# Formation energies of crystals of space group Ama2

We calculate the formation energies of 16 crystals of space group Ama2 with PBEsol in GPAW and collect the values in the table below. We obtain the mean atomic mass from the formula, not from the calculations.

```
crystal     formation energy (eV/atom)  mean atomic mass (u)
In2CuAgS4                        -0.43                  66.2
GaTlTeSe                         -0.42                 120.2
Zr2TaAu                          -0.30                 140.1
Nb2MnGe                          -0.29                  78.3
ZnBeGeSnP4                       -0.18                  48.7
Ni2CuSn                          -0.16                  74.9
CuAg2AsS4                        -0.06                  60.3
AlGaAg2S4                        -0.55                  55.1
ZrTa2Au                          -0.18                 162.5
Fe3RuW2                           0.01                 106.0
CdAg2SiSe4                       -0.31                  84.0
MgGa2SiAs4                       -0.24                  61.4
TaNbC2                           -0.23                  74.5
ZnCu2GeTe4                       -0.15                  96.9
LiGa2CuS4                        -0.76                  42.3
GaInHgTe4                        -0.24                 127.9
```

The formation energy ranges from -0.76 eV/atom for LiGa2CuS4 to 0.01 eV/atom for Fe3RuW2. The formation energy and the mean atomic mass show no clear relation in this table. Crystals that contain gallium (5 of them) reach a mean formation energy of -0.44 eV/atom, against -0.21 eV/atom for the rest.